### Computed mean nearest-neighbour distance and surface energy for films with (010) faces

Below, 17 films with (010) faces with their mean nearest-neighbour distance and surface energy, each value calculated at the PET-OMat-S level in UPET 0.3.1.

```
crystal,crystal structure,film,mean nearest-neighbour distance (Å),surface energy (J/m²)
AlGa2P3(010),Imm2,17.5 Å,2.368,0.736
ScAlGaN3(010),Imm2,6.6 Å,2.085,0.922
Al3Cu(010),R-3m,4.2 Å,2.606,1.049
Al2Cu(010),Cmcm,5.8 Å,2.623,1.080
ZrHf4C2N3(010),Imm2,9.2 Å,2.225,1.299
PtSi(010),Pnma,9.1 Å,2.400,1.391
NiIrGe2(010),P2_1/m,5.4 Å,2.401,1.425
B3SbAs2(010),Imm2,20.9 Å,2.107,1.480
TiMo(010),Cmmm,11.7 Å,2.667,1.948
Ni2Pd(010),Immm,7.0 Å,2.504,2.048
Sc3CoC4(010),Immm,6.4 Å,1.813,2.110
WMoSi4(010),Cmmm,3.9 Å,2.518,2.229
FeCo(010),P2_1/m,12.0 Å,2.403,2.339
MnFe2Co(010),Imm2,8.1 Å,2.402,2.419
Ta3CN2(010),Ama2,4.5 Å,1.999,2.990
FeCoB2(010),P2_1/m,9.0 Å,1.936,3.034
W2Mo(010),Fmmm,8.9 Å,2.674,3.058
```

Knowing the mean nearest-neighbour distance of a crystal here tells you little about its surface energy.